Calculations with r2SCAN50, run in VASP, supplied the band gaps of the 9 crystals that contain sulfur collected in the table below. These calculations started from structures already relaxed with PBEsol. One column stands apart: the mean atomic mass is read off the formula, not obtained from the calculations.

<table>
<tr><th>crystal</th><th>structure</th><th>band gap (eV)</th><th>mean atomic mass (u)</th></tr>
<tr><td>ZnAg2SnS4</td><td>Ama2</td><td>3.630</td><td>66.0</td></tr>
<tr><td>InS</td><td>Pnnm</td><td>3.774</td><td>73.4</td></tr>
<tr><td>ZnAg2SnS4</td><td>Aem2</td><td>3.841</td><td>66.0</td></tr>
<tr><td>ZnAg2SnS4</td><td>I-42m</td><td>3.879</td><td>66.0</td></tr>
<tr><td>ZnAg2SnS4</td><td>I-4</td><td>4.214</td><td>66.0</td></tr>
<tr><td>AlIn3S4</td><td>Pm</td><td>4.244</td><td>62.5</td></tr>
<tr><td>AlInS2</td><td>Pmn2_1</td><td>4.621</td><td>51.5</td></tr>
<tr><td>Al3InS4</td><td>Pm</td><td>4.753</td><td>40.5</td></tr>
<tr><td>AlS</td><td>Pnnm</td><td>4.859</td><td>29.5</td></tr>
</table>

ZnAg2SnS4 (Ama2) has the smallest band gap in the table (3.630 eV), and AlS the largest (4.859 eV). As a rule, crystals with a larger band gap here have a lower mean atomic mass, though the pattern is not without exceptions.

InS and ZnAg2SnS4 (Ama2) go against the tendency: InS has the larger band gap of the two (3.774 eV against 3.630 eV), while its mean atomic mass is higher (73.4 u against 66.0 u). Among the 4 entries that contain aluminium, the mean band gap is 4.619 eV, while for the others it is 3.868 eV.

Calculations of this kind cannot tell whether all of these crystals can actually be made, and some of them exist only on paper.